In the following table I have gathered the elastic constant C11, mean nearest-neighbour distance and longitudinal speed of sound of 6 elemental crystals, which were obtained from RPBE calculations carried out in SIESTA 5.4.2.

| crystal | C11 (GPa) | mean nearest-neighbour distance (Å) | longitudinal speed of sound (km/s) |
|---|---|---|---|
| Sn (diamond) | 51.47 | 2.92 | 3.385 |
| Ca (fcc) | 26.73 | 3.91 | 4.734 |
| Ge (diamond) | 99.10 | 2.55 | 4.881 |
| Mg (fcc) | 42.52 | 3.23 | 5.460 |
| Si (diamond) | 150.95 | 2.38 | 8.777 |
| C (diamond) | 1010.27 | 1.56 | 17.866 |

Crystals with a higher longitudinal speed of sound tend to have a higher elastic constant C11 as well, although this is a general tendency and not a strict rule. Not all crystals fit this pattern, as the case of Ca and Sn shows: the longitudinal speed of sound of Ca is higher (4.734 km/s against 3.385 km/s), while its elastic constant C11 is lower (26.73 GPa against 51.47 GPa). Of all the crystals in the table, C has the highest longitudinal speed of sound at 17.866 km/s, while Sn has the lowest longitudinal speed of sound at 3.385 km/s.